### Calculated volume per atom, formation energy and density of crystals of space group P3m1 that contain nitrogen

For 10 crystals of space group P3m1 that contain nitrogen, the volume per atom, formation energy and density were calculated with PBE in VASP 6.6.1 and are given below.

| crystal | volume per atom (Å³) | formation energy (eV/atom) | density (g/cm³) |
|---|---|---|---|
| Hf3Mo3CN5 | 11.0 | -0.8732 | 11.34 |
| InSbAsN | 23.3 | 0.3385 | 5.80 |
| Al3InAs2N2 | 17.9 | -0.3499 | 4.33 |
| Ga3InAsN3 | 15.5 | -0.0662 | 5.91 |
| HfMo5CN5 | 10.4 | -0.4964 | 9.80 |
| Al6Sb4AsN | 25.7 | -0.0934 | 3.97 |
| Ga2InN3 | 13.2 | -0.2123 | 6.23 |
| ZrTi3Nb2N6 | 10.4 | -1.4775 | 6.70 |
| ZnIn6SnN8 | 15.6 | 0.1062 | 6.56 |
| Al2B2P3N | 13.7 | -0.4147 | 2.76 |

Crystals with a higher formation energy tend to have a larger volume per atom as well. Ga3InAsN3 has a higher formation energy than Al3InAs2N2, -0.0662 eV/atom against -0.3499 eV/atom, but a smaller volume per atom, 15.5 Å³ against 17.9 Å³. This runs against the trend. Likewise, ZnIn6SnN8 has a higher formation energy than Al6Sb4AsN (0.1062 eV/atom vs. -0.0934 eV/atom) but the smaller volume per atom of the two (15.6 Å³ vs. 25.7 Å³). Of the entries, 5 contain indium. Their mean formation energy is -0.0367 eV/atom, compared with -0.6710 eV/atom for the remainder.